**Crystals of two elements and their calculated density and volume per atom**

The table lists the density and volume per atom of 17 crystals of two elements, calculated with PBEsol+D3(BJ) in VASP. The mean atomic mass requires no calculation beyond the formula and is given for reference.

| crystal | structure | density (g/cm³) | volume per atom (Å³) | mean atomic mass (u) |
|---|---|---|---|---|
| HgTe | I-4m2 | 10.55 | 25.8 | 164 |
| CdS | rock salt | 6.27 | 19.1 | 72 |
| Cs3Bi | Fm-3m | 5.70 | 44.3 | 152 |
| TaN | NiAs type | 15.56 | 10.4 | 97 |
| WSi2 | I4/mmm | 10.21 | 13.0 | 80 |
| GaSb | I-4m2 | 7.28 | 21.8 | 96 |
| KI | rock salt | 3.43 | 40.1 | 83 |
| CrTe2 | P-3m1 | 7.08 | 24.0 | 102 |
| SbAs | R3m | 6.87 | 23.8 | 98 |
| SnSe | rock salt | 6.48 | 25.3 | 99 |
| TaSi2 | P6_422 | 9.46 | 13.9 | 79 |
| YSb | rock salt | 6.35 | 27.5 | 105 |
| ClO | CsCl type | 3.71 | 11.5 | 26 |
| InSe | C2/m | 6.74 | 23.9 | 97 |
| ZnS | wurtzite | 4.32 | 18.7 | 49 |
| MoS2 | P-3m1 | 5.59 | 15.8 | 53 |
| Al2Cu | P4/mmm | 4.24 | 15.3 | 39 |

Among the crystals listed, Cs3Bi has the largest volume per atom (44.3 Å³) and TaN the smallest (10.4 Å³). The table shows a tendency for mean atomic mass and volume per atom to increase together: where the mean atomic mass is higher, the volume per atom is mostly larger. TaN and ZnS run against this tendency. The mean atomic mass of TaN is higher (97 u against 49 u), yet its volume per atom is smaller (10.4 Å³ against 18.7 Å³).